## Calculated distance to the site's neighbours, density of states near the Fermi level and change in volume per atom of point defects in crystals that contain molybdenum

Listed below are 15 point defects in crystals that contain molybdenum with their distance to the site's neighbours, density of states near the Fermi level and change in volume per atom, as computed with PBEsol in the unnamed plane-wave code.

| crystal | crystal structure | defect | mean distance to neighbours (Å) | DOS within 0.4 eV of the Fermi level (states/eV per atom) | change in volume (%) |
|---|---|---|---|---|---|
| V5Mo | P-3m1 | Hf-doped, cell of 36 atoms | 2.6992 | 1.38 | 1.7 |
| CoRu6Mo3 | P3m1 | 11.1% Cr | 2.7203 | 1.02 | -0.9 |
| OsMo3 | Pm-3n | Ru-doped, cell of 32 atoms | 2.7620 | 0.97 | -0.1 |
| Mo5Si3 | I4/mcm | Ga-doped, cell of 32 atoms | 2.5889 | 0.63 | 0.5 |
| WMo | C2/m | Mn-doped, cell of 24 atoms | 2.7031 | 0.62 | -1.0 |
| Mo2C | P-31m | B-doped, cell of 27 atoms | 2.1262 | 0.62 | 0.6 |
| AgMo | P2_1/m | Nb-doped, cell of 32 atoms | 2.8551 | 0.56 | 0.3 |
| W2MoN3 | P-6m2 | C-doped, +2% biaxial strain in the (0001) plane, cell of 24 atoms | 2.1854 | 0.51 | -0.1 |
| W3Mo2N5 | Cm | Ta-doped, cell of 30 atoms | 2.1701 | 0.50 | 0.4 |
| Zr2Mo2SiC3 | P6_3mc | 25% Al | 2.8898 | 0.36 | 0.8 |
| MoSi3C4 | P3m1 | Sb-doped, cell of 32 atoms | 2.0639 | 0.33 | 2.5 |
| Re3MoTe4S4 | R3m | Bi-doped, cell of 48 atoms | 2.7428 | 0.30 | 3.9 |
| MoSi2 | I4/mmm | Mn-doped, cell of 27 atoms | 2.5623 | 0.18 | -1.4 |
| Mo3Si5Ge | Fmm2 | As-doped, cell of 27 atoms | 2.6541 | 0.18 | 0.9 |
| WMoSi4 | C2/m | 16.7% Fe | 2.5685 | 0.15 | -0.8 |

Zr2Mo2SiC3 with 25% Al has the largest distance to the site's neighbours in the table, 2.8898 Å. The smallest value, 2.0639 Å, belongs to Sb-doped MoSi3C4. For these crystals, the density of states near the Fermi level and the distance to the site's neighbours appear unrelated.